Table of maximum zone-centre phonon frequency without LO shift and mean nearest-neighbour distance for crystals of two elements

Here 18 crystals of two elements are listed with maximum zone-centre phonon frequency without LO shift and mean nearest-neighbour distance. These values were calculated in UPET 0.3.1 with PET-OMat-S.

| crystal | max. phonon at Γ, no LO shift (cm⁻¹) | mean nearest-neighbour distance (Å) |
|---|---|---|
| V8N5 (Cmmm) | 698.12 | 2.01 |
| Hf6C5 (C2/m) | 671.73 | 2.24 |
| Ni2Si (antifluorite) | 393.25 | 2.30 |
| Si3As4 (P31c) | 403.92 | 2.39 |
| SiGe3 (P-6m2) | 439.44 | 2.44 |
| Co9Cu5 (P3m1) | 295.60 | 2.46 |
| Ni3Pd (P-3m1) | 286.93 | 2.52 |
| Ni2Pt (I4/mmm) | 253.73 | 2.52 |
| Ni3Ge (Cu3Au type) | 286.54 | 2.52 |
| Al3Pt2 (P-3m1) | 343.55 | 2.53 |
| MnCu3 (P4/mmm) | 248.80 | 2.56 |
| Cu2Au (cubic Laves) | 327.15 | 2.59 |
| In3Fe (P4_2/mnm) | 250.62 | 2.63 |
| Al5Cu (R-3c) | 323.76 | 2.77 |
| InPd4 (P-6m2) | 200.91 | 2.77 |
| Ti2Al3 (R-3m) | 318.24 | 2.83 |
| Ag5Pd3 (I4/mmm) | 182.29 | 2.86 |
| Ag5Au4 (I4/mmm) | 141.03 | 2.92 |

- The mean nearest-neighbour distance is largest for Ag5Au4 (2.92 Å). It is smallest for V8N5 (2.01 Å).
- The table shows a tendency. As the mean nearest-neighbour distance grows, the maximum zone-centre phonon frequency without LO shift mostly falls.
- One exception is Al5Cu. Its mean nearest-neighbour distance of 2.77 Å exceeds the 2.52 Å of Ni2Pt. Its maximum zone-centre phonon frequency without LO shift, 323.76 cm⁻¹, is nevertheless higher than the 253.73 cm⁻¹ of Ni2Pt.